We calculated the gap between filled and empty levels and maximum atomic spin moment of 6 point defects in crystals that contain selenium with r2SCAN, using VASP 6.6.1. The table shows the results. The crystal structures had been relaxed with PBE+D3(BJ) before these calculations.

| crystal | crystal structure | defect | gap between filled and empty levels (eV) | max. spin moment of an atom (μB) |
|---|---|---|---|---|
| WMo3Se2S6 | P3m1 | Mo vacancy (site 3 of 3), cell of 35 atoms | 0.00 | 0.01 |
| WMoSe2S2 | P3m1 | Bi-doped, +1.5% biaxial strain in the (0001) plane, cell of 24 atoms | 0.00 | 0.22 |
| WSeS | P-6m2 | Bi-doped, cell of 36 atoms | 0.00 | 0.24 |
| SbSeI | Pnma | Te-doped, cell of 24 atoms | 0.22 | 0.39 |
| VSn4Se5S5 | Cm | 20% Cl | 0.08 | 1.77 |
| WMoSeS3 | P3m1 | Fe-doped, cell of 24 atoms | 0.07 | 2.31 |

On average, the gap between filled and empty levels is 0.02 eV for the 3 crystals that contain molybdenum and 0.10 eV for the rest. As a tendency, the maximum atomic spin moment increases with the gap between filled and empty levels, so crystals with a larger gap between filled and empty levels mostly show a larger maximum atomic spin moment. Te-doped SbSeI and Fe-doped WMoSeS3 break the pattern. The gap between filled and empty levels is 0.22 eV for Te-doped SbSeI and 0.07 eV for Fe-doped WMoSeS3, yet the maximum atomic spin moment of Te-doped SbSeI, 0.39 μB, is smaller than the 2.31 μB of Fe-doped WMoSeS3.